The table below lists density, mean nearest-neighbour distance and density of states near the Fermi level for 13 crystals of space group P4/nmm, all calculated with PBE in Quantum ESPRESSO 7.5. Slightly too large volumes, and hence slightly too low densities, are usual for PBE.

\begin{tabular}{lrrr}
\hline
crystal & density (g/cm³) & mean nearest-neighbour distance (Å) & DOS within 0.2 eV of the Fermi level (states/eV per atom) \\
\hline
LaZn2AlAs & 5.9 & 2.697 & 0.327 \\
LaPd2Sb2 & 8.5 & 2.822 & 0.401 \\
CrBiPO & 7.5 & 2.342 & 0.354 \\
NiRu & 10.7 & 2.551 & 1.372 \\
PdIrGe & 12.8 & 2.443 & 0.690 \\
TiPdGe & 7.7 & 2.611 & 0.836 \\
VMnP & 6.3 & 2.364 & 0.771 \\
LaZn2GaAs & 6.7 & 2.684 & 0.300 \\
VAlN & 4.5 & 2.041 & 0.575 \\
SrNi2As2 & 6.7 & 2.599 & 0.654 \\
ScAgC2 & 5.6 & 1.809 & 0.218 \\
LaZn2InAs & 6.8 & 2.768 & 0.397 \\
Ta2CN & 14.6 & 2.201 & 0.357 \\
\hline
\end{tabular}

The mean nearest-neighbour distance gives little guide to the density here.